# Calculated formation energy and minimum optical phonon frequency of crystals that contain arsenic

We report here the formation energy and minimum optical phonon frequency of 12 crystals that contain arsenic, as calculated at the PET-OMAD-S level in UPET.

```
crystal,formation energy (eV/atom),min. optical phonon at Γ (cm⁻¹)
Nb2BAs (P6_3/mmc),-0.735,116
Al2AsP (Imm2),-0.101,100
ZnSnAsP (Cc),-0.164,66
In4As3P (P-43m),-0.196,52
Al5SbAsP3 (R3m),-0.411,46
Al6As5P (P3m1),-0.449,44
CaPb2BiAs (P3m1),-0.265,43
K4ZnAsP (R3m),-0.403,40
Cs2CuAsBr6 (P4/mmm),-1.058,38
AlIn2As3 (P3m1),-0.255,38
AlGa2Sb4As (P-4m2),0.043,21
Li2Mg3As2Te (P4/mmm),-0.556,-99
```

Of the crystals considered, AlGa2Sb4As has the highest formation energy, at 0.043 eV/atom, whereas Cs2CuAsBr6, at -1.058 eV/atom, has the lowest. We find no evident correlation between the minimum optical phonon frequency and the formation energy across these crystals. Where a phonon frequency appears as negative in the table, it corresponds to an imaginary frequency. Such modes imply that the structure, as given, is not stable.